## Calculated electron affinity, ionisation energy and surface energy of films with (11-20) faces

Listed below are 12 films with (11-20) faces with their electron affinity, ionisation energy and surface energy. All values were computed with PBE using VASP.

| crystal | crystal structure | film | electron affinity (eV) | ionisation energy (eV) | surface energy (J/m²) |
|---|---|---|---|---|---|
| Cd2HgSeS2(11-20) | P3m1 | 8.5 Å | 4.6 | 5.8 | 0.2 |
| GaBP2(11-20) | P3m1 | 7.1 Å | 4.2 | 5.2 | 0.4 |
| AlInAs2(11-20) | R3m | 8.4 Å | 3.9 | 5.2 | 0.5 |
| GeSnSe2(11-20) | R3m | 8.2 Å | 3.9 | 4.8 | 0.2 |
| In2BiSb(11-20) | R3m | 7.2 Å | 4.1 | 4.4 | 0.3 |
| GeSn2C(11-20) | R3m | 6.0 Å | 4.2 | 4.3 | 0.3 |
| TaGaC2(11-20) | R3m | 6.9 Å | 3.6 | 4.2 | 1.9 |
| Y4CdAs4S(11-20) | R3m | 6.8 Å | 3.4 | 4.1 | 0.6 |
| ScAlN2(11-20) | R3m | 11.5 Å | 2.2 | 4.1 | 1.3 |
| ZrNbSiB(11-20) | R3m | 3.4 Å | 4.1 | 4.1 | 2.1 |
| MgAl2N2(11-20) | R-3m | 6.1 Å | 3.1 | 4.0 | 1.7 |
| NaGeN(11-20) | P6_3mc | 4.7 Å | 2.1 | 3.3 | 0.6 |

A larger electron affinity mostly goes with a higher ionisation energy in these crystals. Counter to this, GeSn2C(11-20) combines a larger electron affinity than AlInAs2(11-20) (4.2 eV against 3.9 eV) with a lower ionisation energy (4.3 eV against 5.2 eV). Of the crystals listed, Cd2HgSeS2(11-20) has the largest electron affinity (4.6 eV) and NaGeN(11-20) the smallest (2.1 eV). Crystals that contain nitrogen (3 in the table) average 2.5 eV in electron affinity, against 4.0 eV for the others.